Results for films that contain phosphorus: band gap, electron affinity and ionisation energy

For 6 films that contain phosphorus, we calculated band gap, electron affinity and ionisation energy with AM05 as implemented in Quantum ESPRESSO, and the results are collected below. The structures used here had already been relaxed with PBE.

| crystal | crystal structure | film | band gap (eV) | electron affinity (eV) | ionisation energy (eV) |
|---|---|---|---|---|---|
| AlP(10-10) | wurtzite | 13.5 Å | 1.7 | 3.90 | 5.60 |
| Al2InAs2P(100) | Imm2 | 8.2 Å | 1.2 | 4.04 | 5.24 |
| GaBPN(11-20) | R3m | 9.6 Å | 0.9 | 4.15 | 5.02 |
| Al2GaAs2P(010) | Cm | 10.0 Å | 0.8 | 4.40 | 5.24 |
| Al6As5P(10-10) | P31m | 6.0 Å | 1.0 | 4.43 | 5.44 |
| Al5As3P2(110) | – | 10 Å, P at the surface | 0.8 | 4.57 | 5.36 |

On the whole, a crystal with a larger electron affinity usually has a smaller band gap. Look at Al6As5P(10-10) and GaBPN(11-20) to see that the rule is not strict: Al6As5P(10-10) has a larger electron affinity (4.43 eV against 4.15 eV), but a larger band gap (1.0 eV against 0.9 eV). Of all entries, Al5As3P2(110) has the largest electron affinity, at 4.57 eV, and AlP(10-10) the smallest, at 3.90 eV.